**Maximum atomic spin moments for crystals that contain vanadium**

The table below lists the maximum atomic spin moments of 13 crystals that contain vanadium, calculated with r2SCAN in VASP. With PBE+U, the crystal structures had been relaxed prior to the calculations reported here. The column of mean atomic mass derives from the chemical formula rather than from the calculations.

```json
[
  {"crystal": "V3CrO6", "structure": "C2", "mean atomic mass (u)": 30.08, "max. spin moment of an atom (μB)": 2.9},
  {"crystal": "Ti2Nb6VO21", "structure": "Cm", "mean atomic mass (u)": 34.67, "max. spin moment of an atom (μB)": 1.0},
  {"crystal": "K2VCrF10", "structure": "Pmc2_1", "mean atomic mass (u)": 26.51, "max. spin moment of an atom (μB)": 2.0},
  {"crystal": "SrV2As2O8", "structure": "R-3", "mean atomic mass (u)": 35.95, "max. spin moment of an atom (μB)": 2.5},
  {"crystal": "Cs3V2F9", "structure": "P6_3/mmc", "mean atomic mass (u)": 47.97, "max. spin moment of an atom (μB)": 1.8},
  {"crystal": "TiVO3", "structure": "R3c", "mean atomic mass (u)": 29.36, "max. spin moment of an atom (μB)": 2.3},
  {"crystal": "RbSc2VF10", "structure": "Pmma", "mean atomic mass (u)": 29.74, "max. spin moment of an atom (μB)": 1.9},
  {"crystal": "CaV2F8", "structure": "I4/mmm", "mean atomic mass (u)": 26.72, "max. spin moment of an atom (μB)": 1.9},
  {"crystal": "VMnO3F", "structure": "Cmcm", "mean atomic mass (u)": 28.81, "max. spin moment of an atom (μB)": 3.7},
  {"crystal": "V4Mn3CuO12", "structure": "R-3", "mean atomic mass (u)": 31.21, "max. spin moment of an atom (μB)": 4.0},
  {"crystal": "VMnTc2O8", "structure": "Cmcm", "mean atomic mass (u)": 35.66, "max. spin moment of an atom (μB)": 4.2},
  {"crystal": "VCrPbO4", "structure": "Pnma", "mean atomic mass (u)": 53.45, "max. spin moment of an atom (μB)": 3.0},
  {"crystal": "Li3V2CrO6", "structure": "C2/m", "mean atomic mass (u)": 22.56, "max. spin moment of an atom (μB)": 2.8}
]
```

For maximum atomic spin moment, the extremes are VMnTc2O8 with 4.2 μB and Ti2Nb6VO21 with 1.0 μB. No clear connection between maximum atomic spin moment and mean atomic mass appears in these data. Averaged over the 3 crystals that contain manganese, the maximum atomic spin moment is 4.0 μB, compared with 2.2 μB for the rest.